For 15 crystals that contain germanium, the table gives the formation energies as calculated with r2SCAN in GPAW. Mean atomic masses are taken from the formulas, not from the calculations.

```
crystal      structure  formation energy (eV/atom)  mean atomic mass (u)
Si3GeO8           P321                       -2.60                    24
Sc2GeS4           Cmme                       -1.56                    42
Ni8Si6GeSn        Amm2                       -0.28                    52
Ti2Co2SiGe         P-6                       -0.65                    52
Mg3Si2GeAs6       P31m                       -0.24                    54
Ni4SiGe3        Pmn2_1                       -0.31                    60
SiGe9             Imm2                        0.00                    68
Ga3Ge2          P4/mbm                        0.30                    71
PdGe2             Cmce                       -0.15                    84
SiGeSn3             Pm                        0.09                    91
ZrTa5Ge3C3        P3m1                        0.08                   104
IrMoGe2           P2_1                       -0.15                   108
Ge4Sn3Te7         C2/m                       -0.10                   110
SiGe3Pb2          P3m1                        0.27                   110
GeSn4Pb7            Cm                        0.13                   166
```

Ga3Ge2 has the highest formation energy in the table (0.30 eV/atom), and Si3GeO8 has the lowest formation energy (-2.60 eV/atom). A higher formation energy mostly goes with a higher mean atomic mass. One exception is Ga3Ge2, whose formation energy (0.30 eV/atom) is higher than that of Ge4Sn3Te7 (-0.10 eV/atom) while its mean atomic mass (71 u) is lower than that of Ge4Sn3Te7 (110 u).